This table holds calculated values of the density, mean nearest-neighbour distance, density of states near the Fermi level and Poisson's ratio for 8 crystals that contain calcium. The calculations were done in VASP 6.6.1 at the PBEsol level.

```
crystal	density (g/cm³)	mean nearest-neighbour distance (Å)	DOS within 0.2 eV of the Fermi level (states/eV per atom)	Poisson's ratio
CaGe2 (I4/mmm)	4.81	2.820	0.42	0.3392
CaIrSi3 (I4mm)	6.13	2.497	0.37	0.3279
SrCaNb2O6 (Fm-3m)	5.31	2.165	0.24	0.3229
SrCa (CsCl type)	2.33	3.893	1.48	0.3136
Ca2MgPd2 (Immm)	4.77	2.815	0.42	0.3085
CaLa (P4/mmm)	4.02	3.624	1.57	0.2900
CaSi2 (CdI2 type)	2.55	2.589	0.20	0.2766
CaAl2 (cubic Laves)	2.49	2.972	0.46	0.1970
```

- There is a general tendency for the density to be higher in crystals whose Poisson's ratio is higher.
- An exception appears with SrCa and CaLa. The density of SrCa is lower (2.33 g/cm³, against 4.02 g/cm³ for CaLa), even though SrCa has the higher Poisson's ratio (0.3136, against 0.2900).
- The Poisson's ratio ranges from 0.1970 for CaAl2 up to 0.3392 for CaGe2.